### Crystals that contain aluminium: calculated elastic constant C13, elastic constant C12, elastic constant C11 and formation energy

This table lists 8 crystals that contain aluminium together with their elastic constant C13, elastic constant C12, elastic constant C11 and formation energy, each computed with PET-OMat-S as implemented in UPET 0.3.1.

| crystal | C13 (GPa) | C12 (GPa) | C11 (GPa) | formation energy (eV/atom) |
|---|---|---|---|---|
| AlMo2 (I4/mmm) | 146 | 129 | 276 | -0.159 |
| AlPt4 (I4/m) | 192 | 209 | 266 | -0.471 |
| Al2Co2Ag (R-3m) | 72 | 106 | 182 | -0.026 |
| Al5FeCu4 (P4/mmm) | 117 | 113 | 168 | -0.238 |
| Al9CdCoMo (P-6m2) | 61 | 75 | 132 | -0.081 |
| Al3Mo (I4/mmm) | 84 | 178 | 128 | -0.272 |
| AlBiAsP (P3m1) | 15 | 31 | 86 | -0.094 |
| Zr3Ta2Al (R32) | 82 | 204 | 44 | 0.063 |

On the whole, the data show an inverse tendency, with a lower formation energy mostly found alongside a higher elastic constant C13. One exception is Zr3Ta2Al relative to AlBiAsP. The elastic constant C13 is 82 GPa for Zr3Ta2Al and 15 GPa for AlBiAsP, but the formation energy of Zr3Ta2Al, 0.063 eV/atom, is higher than the -0.094 eV/atom of AlBiAsP. The formation energy is highest for Zr3Ta2Al, at 0.063 eV/atom, and lowest for AlPt4, at -0.471 eV/atom.